Calculated mean nearest-neighbour distance and minimum direct gap of films that contain silicon

Calculations with PBEsol in VASP provided the mean nearest-neighbour distance and minimum direct gap of the 14 films that contain silicon in the table.

```
crystal	crystal structure	film	mean nearest-neighbour distance (Å)	minimum direct gap (eV)
MgSiO3(100)	Pnma	7.4 Å	1.7799	3.4
Si4GeC3(010)	Cm	8.0 Å	1.9166	0.8
ZnSiN2(100)	Pna2_1	5.2 Å	1.7194	2.5
HfNiSi(110)	half-Heusler	4.0 Å	2.3497	0.3
SiS2(110)	I-42d	9.5 Å	2.0842	2.4
Mg2SiO4(010)	Pbam	13.2 Å	1.8486	3.7
MgSiAs2(11-20)	–	10 Å, As at the surface	2.3642	0.4
Ca2Si2As3Br3(010)	Cm	6.2 Å	2.4968	1.4
SiO2(001)	rutile	4.0 Å	1.6613	2.3
CaLi4MgSi2(11-20)	R3m	9.0 Å	2.6367	0.2
HfSiO4(10-10)	P6_3mc	5.1 Å	1.6931	4.6
ZrSiO4(110)	–	9 Å, O at the surface	1.7210	4.4
MgSiN2(100)	Pna2_1	7.9 Å	1.7658	2.3
SiGeO4(001)	P2_1	14.1 Å	1.6465	2.9
```

The minimum direct gap tends to decrease as the mean nearest-neighbour distance increases: crystals whose mean nearest-neighbour distance is larger mostly have a smaller minimum direct gap. Although the mean nearest-neighbour distance of Mg2SiO4(010) (1.8486 Å) is larger than that of SiO2(001) (1.6613 Å), the minimum direct gap of Mg2SiO4(010) (3.7 eV) is larger than that of SiO2(001) (2.3 eV). With mean nearest-neighbour distance values of 1.7194 Å and 1.7210 Å, ZnSiN2(100) and ZrSiO4(110) are nearly identical in this respect, yet their minimum direct gap values, 2.5 eV and 4.4 eV, differ clearly. CaLi4MgSi2(11-20) has the largest mean nearest-neighbour distance of all entries, 2.6367 Å, while SiGeO4(001) has the smallest mean nearest-neighbour distance, 1.6465 Å.